Maximum zone-centre phonon frequency without LO shift and Debye temperature of crystals that contain tungsten from calculation

Here you find 6 crystals that contain tungsten with their maximum zone-centre phonon frequency without LO shift and Debye temperature, each calculated with MACE-MPA-0 in MACE.

\begin{tabular}{lrr}
\hline
crystal & max. phonon at Γ, no LO shift (cm⁻¹) & elastic Debye temperature (K) \\
\hline
W2MoN3 (Amm2) & 584 & 600.6 \\
V2FeW (Heusler) & 234 & 401.0 \\
Nb3Ni4WSi4 (Pm) & 386 & 483.7 \\
TaWSiC (R3m) & 444 & 296.9 \\
Ni4WMo3 (P-6m2) & 193 & 282.2 \\
ZrNb2WN4 (P3m1) & 578 & 549.5 \\
\hline
\end{tabular}

The maximum zone-centre phonon frequency without LO shift ranges from 193 cm⁻¹ for Ni4WMo3 up to 584 cm⁻¹ for W2MoN3. Sort the table by maximum zone-centre phonon frequency without LO shift, and the Debye temperature mostly increases along with it. The tendency breaks for TaWSiC and V2FeW. With 444 cm⁻¹ against 234 cm⁻¹, the maximum zone-centre phonon frequency without LO shift of TaWSiC is higher, yet its Debye temperature (296.9 K) is lower than that of V2FeW (401.0 K). Whether all of these crystals can be made is a question these calculations do not answer. Some exist only on paper.